Calculations with MACE-MPA-0 in MACE were carried out for 10 crystals that contain ruthenium. The table gives the resulting minimum optical phonon frequency, Poisson's ratio, density and formation energy.

| crystal | structure | min. optical phonon at Γ (cm⁻¹) | Poisson's ratio | density (g/cm³) | formation energy (eV/atom) |
|---|---|---|---|---|---|
| Al2Ru | Fddd | 128 | 0.269 | 6.2 | −0.6749 |
| Ba2TiRuO6 | Fm-3m | 125 | 0.283 | 6.5 | −2.5686 |
| BaSrRu2O6 | P4/mmm | 72 | 0.340 | 6.7 | −1.8768 |
| SrTaRu2Si2 | P4mm | 72 | 0.296 | 7.4 | −0.2916 |
| Ru2SiGe | P2_1 | 122 | 0.252 | 9.0 | −0.4663 |
| Co2NiRu | P4/mmm | 147 | 0.278 | 9.8 | 0.1502 |
| CoNiRu | Pmm2 | 95 | 0.280 | 10.0 | 0.1137 |
| Pd2PtRuGe4 | Pm | 73 | 0.341 | 10.2 | −0.4254 |
| Pd3Ru | Cu3Au type | 118 | 0.318 | 11.7 | 0.2051 |
| Rh2Ru | Immm | 132 | 0.265 | 12.0 | 0.0287 |

The highest Poisson's ratio in the table belongs to Pd2PtRuGe4 (0.341), the lowest to Ru2SiGe (0.252). Across the table, the Poisson's ratio tends to decrease as the minimum optical phonon frequency increases, though not in every case. One departure from the trend concerns Co2NiRu and Ru2SiGe. With a minimum optical phonon frequency of 147 cm⁻¹, Co2NiRu lies above Ru2SiGe at 122 cm⁻¹, but its Poisson's ratio, 0.278, is higher than that of Ru2SiGe, 0.252.